Below are the calculated density of states near the Fermi level, degree of spin polarisation near the Fermi level and maximum atomic spin moment of 6 crystals that contain copper. The calculations used OFR2 as implemented in VASP 6.6.1. The geometries of the crystals come from an earlier relaxation with r2SCAN. The mean atomic mass depends only on the formula of a crystal and is therefore not part of the calculated results.

| crystal | mean atomic mass (u) | DOS within 0.2 eV of the Fermi level (states/eV per atom) | degree of spin polarisation (%) | max. spin moment of an atom (μB) |
|---|---|---|---|---|
| Ti3Cu4 (I4/mmm) | 56.83 | 0.43 | 4.5 | 0.358 |
| CoCu7 (P-6m2) | 62.97 | 0.50 | 35.7 | 1.445 |
| SrCuO2 (Cmcm) | 45.79 | 0.58 | 8.9 | 0.372 |
| Cu3BiO4 (I-42m) | 57.95 | 0.58 | 44.3 | 0.272 |
| VCu3 (P6_3/mmc) | 60.40 | 0.89 | 26.5 | 1.718 |
| Fe7Cu (Fm-3m) | 56.81 | 0.92 | 65.7 | 2.612 |

Of all the entries, Fe7Cu reaches the largest maximum atomic spin moment and Cu3BiO4 the smallest, with 2.612 μB and 0.272 μB respectively. On the whole, density of states near the Fermi level and maximum atomic spin moment rise together in this table: where the density of states near the Fermi level is higher, the maximum atomic spin moment is mostly larger too. The comparison of Cu3BiO4 with CoCu7 runs against the tendency: the density of states near the Fermi level of Cu3BiO4 is higher (0.58 states/eV per atom against 0.50 states/eV per atom), whereas its maximum atomic spin moment is smaller (0.272 μB against 1.445 μB).